This table covers 14 point defects in crystals that contain sulfur. Listed are gap between filled and empty levels and defect formation energy, calculated at the r2SCAN level with GPAW 26.7.0.

| crystal | crystal structure | defect | gap between filled and empty levels (eV) | defect formation energy (eV) |
|---|---|---|---|---|
| Zn2SeS | R3m | S-on-Se antisite, cell of 28 atoms | 2.1 | -0.325 |
| PbS | rock salt | Li interstitial, cell of 33 atoms | 0.0 | -0.238 |
| Hg2SeS | P-4m2 | Se-on-S antisite, cell of 32 atoms | 0.0 | -0.042 |
| Zn2Pb6Se5S3 | Pm | Se-on-S antisite (next to 3 Zn), cell of 32 atoms | 1.0 | -0.040 |
| HgPbS2 | R3m | Hg-on-Pb antisite, cell of 28 atoms | 1.2 | 0.902 |
| Pb4Se3S | P4/mmm | Se interstitial, cell of 33 atoms | 0.5 | 1.433 |
| ReTeS | F-43m | H interstitial, cell of 25 atoms | 0.0 | 1.517 |
| CdS | rock salt | S interstitial, cell of 33 atoms | 0.7 | 1.545 |
| ZnCdHgS3 | P3m1 | Cu interstitial, cell of 25 atoms | 0.0 | 1.657 |
| Sn2SO3 | R-3m | Sn interstitial, cell of 25 atoms | 0.8 | 1.823 |
| Pb7Se2S5 | C2/m | Pb interstitial, cell of 29 atoms | 0.2 | 2.577 |
| Sn2SeS3 | Imm2 | Sn vacancy (next to 4 S and 2 Se), cell of 23 atoms | 0.4 | 4.041 |
| Zn3SeS2 | C222_1 | S vacancy (site 2 of 2), cell of 23 atoms | 2.2 | 4.082 |
| AlInS3 | P6_3/mmc | In vacancy, cell of 29 atoms | 0.0 | 5.527 |

Values of defect formation energy range from -0.325 eV for the S-on-Se antisite in Zn2SeS to 5.527 eV for the In vacancy in AlInS3. Gap between filled and empty levels does not follow defect formation energy in any clear way across this table. A similar defect formation energy does not mean a similar gap between filled and empty levels: the Sn vacancy in Sn2SeS3 and the S vacancy in Zn3SeS2 have 4.041 eV and 4.082 eV, but 0.4 eV and 2.2 eV. Only neutral defects are considered. The atoms involved are exchanged with the pure elements.